**Computed electron affinity and minimum direct gap for a set of films with (11-20) faces**

Below we give the electron affinity and minimum direct gap for 10 films with (11-20) faces, as calculated with PBEsol in VASP 6.6.1. A preceding relaxation with LDA provides the crystal structures used here.

<table>
<tr><th>crystal</th><th>crystal structure</th><th>film</th><th>electron affinity (eV)</th><th>minimum direct gap (eV)</th></tr>
<tr><td>AlInSbAs(11-20)</td><td>P3m1</td><td>6.4 Å</td><td>4.60</td><td>0.8</td></tr>
<tr><td>Hg2TeSe(11-20)</td><td>P3m1</td><td>6.6 Å</td><td>4.19</td><td>1.1</td></tr>
<tr><td>Ba2PCl(11-20)</td><td>R-3m</td><td>9.1 Å</td><td>1.91</td><td>1.1</td></tr>
<tr><td>Al2GaP3(11-20)</td><td>P3m1</td><td>9.6 Å</td><td>4.70</td><td>1.1</td></tr>
<tr><td>Zn3Cd2Se2S3(11-20)</td><td>R3m</td><td>3.9 Å</td><td>3.43</td><td>2.5</td></tr>
<tr><td>GaInN2(11-20)</td><td>P3m1</td><td>6.6 Å</td><td>4.51</td><td>1.0</td></tr>
<tr><td>MgSiO3(11-20)</td><td>R-3</td><td>9.4 Å</td><td>2.92</td><td>3.8</td></tr>
<tr><td>Al2SbAs(11-20)</td><td>R3m</td><td>14.6 Å</td><td>4.52</td><td>0.9</td></tr>
<tr><td>Si3Ge(11-20)</td><td>P3m1</td><td>5.8 Å, H-capped</td><td>3.06</td><td>2.3</td></tr>
<tr><td>Si2Ge3Sn(11-20)</td><td>P3m1</td><td>8.0 Å, H-capped</td><td>3.40</td><td>1.1</td></tr>
</table>

The table spans electron affinity values between 1.91 eV, for Ba2PCl(11-20), and 4.70 eV, for Al2GaP3(11-20). A larger minimum direct gap mostly goes with a smaller electron affinity in this set. The trend does not hold for Zn3Cd2Se2S3(11-20) and Ba2PCl(11-20). Although the minimum direct gap of Zn3Cd2Se2S3(11-20) is larger (2.5 eV against 1.1 eV), its electron affinity is larger (3.43 eV against 1.91 eV). Al2GaP3(11-20) and GaInN2(11-20) form another exception. Al2GaP3(11-20) has the larger minimum direct gap (1.1 eV versus 1.0 eV), yet its electron affinity is larger (4.70 eV versus 4.51 eV). We split the table into the 3 crystals that contain aluminium and the others. Their mean electron affinity is 4.61 eV and 3.35 eV, respectively.